The maximum atomic spin moments reported here for 6 crystals that contain cobalt are calculated values. They were obtained with VASP 6.6.1, using r2SCAN. The structures used here were obtained from a previous relaxation with PBEsol. The column for the mean atomic mass contains no calculated results, since this quantity is determined by the formula.

| crystal | mean atomic mass (u) | max. spin moment of an atom (μB) |
|---|---|---|
| CoNi2PdPt (Pm) | 95.6 | 2.03 |
| Fe7Co (Cmmm) | 56.2 | 2.67 |
| TiMnCo4Sn2 (P4/nmm) | 72.0 | 3.50 |
| MnCoPd6 (P4/mmm) | 94.0 | 4.07 |
| ZnFe2Co4Si (R-3m) | 55.1 | 2.88 |
| Co3Sn2S2 (R-3m) | 68.3 | 0.41 |

Of the crystals listed, MnCoPd6 has the largest maximum atomic spin moment (4.07 μB) and Co3Sn2S2 the smallest maximum atomic spin moment (0.41 μB). For the crystals in the table, the maximum atomic spin moment gives no clear indication of the mean atomic mass.